### The substitution energy, distance to the site's neighbours and change in volume per atom of lanthanum-doped crystals

The table below holds the substitution energy, distance to the site's neighbours and change in volume per atom of 10 lanthanum-doped crystals. All values were calculated with PET-OMat-S in UPET.

| crystal | crystal structure | defect | substitution energy (eV) | mean distance to neighbours (Å) | change in volume (%) |
|---|---|---|---|---|---|
| ScBiO3 | R3c | La-doped, cell of 30 atoms | 1.00 | 2.40 | 4.47 |
| TiN | rock salt | La-doped, cell of 54 atoms | 4.07 | 2.34 | 3.16 |
| BaH2 | Pnma | La-doped, cell of 24 atoms | 0.14 | 2.52 | -3.37 |
| YP | rock salt | La-doped, cell of 32 atoms | 0.34 | 2.91 | 1.35 |
| LiNbO3 | R3c | La-doped, cell of 40 atoms | 3.31 | 2.36 | 4.33 |
| BaMg2Bi2 | P-3m1 | La-doped, cell of 30 atoms | 0.40 | 3.43 | -1.76 |
| ThWB4 | Cmmm | La-doped, cell of 24 atoms | 0.48 | 2.93 | 0.25 |
| CaClF | P6_3/mmc | La-doped, cell of 24 atoms | 0.86 | 2.38 | 1.43 |
| CaH2 | Pnma | La-doped, cell of 24 atoms | 0.37 | 2.43 | 3.73 |
| Ca5P8 | C2/m | La-doped, cell of 26 atoms | -0.36 | 3.08 | 0.93 |

- At the extremes of substitution energy stand La-doped TiN with 4.07 eV and La-doped Ca5P8 with -0.36 eV.
- As a tendency, crystals whose substitution energy is higher have a smaller distance to the site's neighbours.
- A counterexample is La-doped BaMg2Bi2, whose substitution energy of 0.40 eV is higher than the 0.14 eV of La-doped BaH2, while its distance to the site's neighbours, 3.43 Å, is larger than the 2.52 Å found for La-doped BaH2.

Defect energies are given for neutral defects, with atoms exchanged with the pure elements.